For this screening we calculated the transverse speed of sound, volume per atom and shear modulus of 10 crystals that contain selenium using PET-OMat-S+D3(BJ) as implemented in UPET 0.3.1, and the results are collected in the table. Mean atomic masses are included for reference. They come from the formulas, not from the calculations.

| crystal | transverse speed of sound (km/s) | volume per atom (Å³) | mean atomic mass (u) | shear modulus (GPa) |
|---|---|---|---|---|
| LaScSe3 (Pnma) | 2.3 | 25.044 | 84.2 | 29.99 |
| Mg3Zn5Te2Se6 (P1) | 2.0 | 25.311 | 70.6 | 19.30 |
| Mg5TeSe4 (I-4m2) | 2.0 | 27.197 | 56.5 | 13.62 |
| Mg5Zn3Te2Se6 (P1) | 2.0 | 26.191 | 65.4 | 16.37 |
| LaInSe3 (Pnma) | 1.8 | 26.063 | 98.1 | 19.66 |
| Na4Se5S (Cm) | 1.8 | 23.161 | 51.9 | 11.47 |
| Mg3HgSe4 (P-43m) | 1.7 | 26.714 | 73.7 | 13.50 |
| Mg2Cd2HgSe5 (C2) | 1.7 | 27.648 | 86.9 | 14.26 |
| MgCd2Te2Se (P3m1) | 1.6 | 31.931 | 97.2 | 12.48 |
| Cd3Te2Se (P3m1) | 1.5 | 32.633 | 111.9 | 12.62 |

The shear modulus spans from 11.47 GPa for Na4Se5S up to 29.99 GPa for LaScSe3. Crystals with a higher transverse speed of sound mostly have a higher shear modulus as well, though the trend is not strict. An exception to this trend shows up with Mg5TeSe4 and LaInSe3. Although Mg5TeSe4 has the higher transverse speed of sound of the two (2.0 km/s against 1.8 km/s), its shear modulus is lower, at 13.62 GPa against 19.66 GPa.